Calculations with r2SCAN in VASP supplied the maximum gap near the Fermi level, maximum atomic spin moment and change in volume per atom for the 11 magnesium-doped crystals listed here.

| crystal | crystal structure | defect | max. gap near the Fermi level (eV) | max. spin moment of an atom (μB) | change in volume (%) |
|---|---|---|---|---|---|
| Al2O3 | C2/m | Mg-doped, cell of 30 atoms | 5.435 | 0.122 | 1.94 |
| LaAlO3 | Cmcm | Mg-doped, cell of 30 atoms | 4.720 | 0.187 | 0.48 |
| YTaO4 | C2/c | Mg-doped, cell of 24 atoms | 4.435 | 0.156 | -1.78 |
| HfO2 | Pca2_1 | Mg-doped, cell of 24 atoms | 4.184 | 0.585 | 0.26 |
| Li3TaO4 | I-43m | Mg-doped, cell of 32 atoms | 4.141 | 0.316 | 0.66 |
| GaHO2 | Pmn2_1 | Mg-doped, cell of 32 atoms | 3.997 | 0.232 | 1.17 |
| GaInO3 | R32 | Mg-doped, cell of 40 atoms | 2.509 | 0.065 | -1.16 |
| TiO2 | I4_1/amd | Mg-doped, cell of 30 atoms | 2.424 | 0.161 | 0.79 |
| AlAgO2 | R-3m | Mg-doped, cell of 28 atoms | 1.972 | 0.085 | 0.93 |
| SiC | zinc blende | Mg-doped, cell of 54 atoms | 0.966 | 0.195 | 1.29 |
| NaCrSe2 | R-3m | Mg-doped, cell of 28 atoms | 0.893 | 3.294 | -1.24 |

In this table, the maximum gap near the Fermi level and the maximum atomic spin moment show no clear relation to each other. The maximum gap near the Fermi level ranges from 0.893 eV for Mg-doped NaCrSe2 to 5.435 eV for Mg-doped Al2O3.